### Bulk modulus, Young's modulus and density of crystals that contain germanium

For 12 crystals that contain germanium we calculated the bulk modulus, Young's modulus and density with PET-OMAD-S, using UPET 0.3.1. The results are collected in the table below.

```
crystal,bulk modulus (GPa),Young's modulus (GPa),density (g/cm³)
Hg2GeSe4 (Aem2),33,37.34,7.2
GeSn3 (P2/m),44,49.79,5.6
Ge3Sn (Fmm2),51,53.66,5.2
SrAgGe3 (I4mm),63,56.27,6.4
Si3Ge2Sn2Pb (Fmm2),56,68.67,5.3
PdPt5Ge3 (Amm2),195,106.09,15.9
HfVSiGe (Cm),135,116.64,8.8
GeSn3C2 (I-4m2),93,118.47,6.4
NbSiGeC (P3m1),122,132.00,5.3
Si4Ge2SnC3 (Imm2),124,178.56,4.6
HfTiSi2Ge2 (C2),125,212.68,7.6
Mg2SiGeO6 (R3),184,270.06,4.4
```

The highest density in the table belongs to PdPt5Ge3, and the lowest density belongs to Mg2SiGeO6. No clear trend links density to Young's modulus in this set of crystals.